Surface energy and mean nearest-neighbour distance of films that contain germanium

The surface energy and mean nearest-neighbour distance shown here for 13 films that contain germanium were not measured but calculated, with PET-OMat-S as implemented in UPET.

| crystal | crystal structure | film | surface energy (J/m²) | mean nearest-neighbour distance (Å) |
|---|---|---|---|---|
| GeSb(001) | rock salt | 11.4 Å | 0.3 | 2.758 |
| LiGe(001) | I4_1/amd | 11.4 Å | 0.4 | 2.716 |
| TiWGe(10-10) | P-62m | 18.2 Å | 2.1 | 2.587 |
| PdPtGe2(010) | Pmn2_1 | 17.4 Å | 1.2 | 2.512 |
| Ti2SiGe(010) | P-6m2 | 3.5 Å | 1.4 | 2.503 |
| NiPdGe2(100) | Pmn2_1 | 14.3 Å | 1.1 | 2.416 |
| NiPtGe2(100) | Pmn2_1 | 5.4 Å | 1.1 | 2.412 |
| NiRuGe2(100) | Pmn2_1 | 6.3 Å | 1.4 | 2.380 |
| Ni2SiGe(001) | P2_1 | 4.6 Å | 0.7 | 2.350 |
| CoNiSiGe(110) | Pmm2 | 8.9 Å | 1.0 | 2.346 |
| Si3Ge4Sn2C(010) | Cm | 7.8 Å | 0.6 | 2.272 |
| Ge3C(11-20) | P-6m2 | 9.0 Å | -0.1 | 2.115 |
| GeO2(100) | P4_2/mnm | 11.1 Å | 0.8 | 1.876 |

The highest surface energy in the table was found for TiWGe(10-10) (2.1 J/m²), the lowest for Ge3C(11-20) (-0.1 J/m²). No clear relation between the surface energy and the mean nearest-neighbour distance was evident in this table.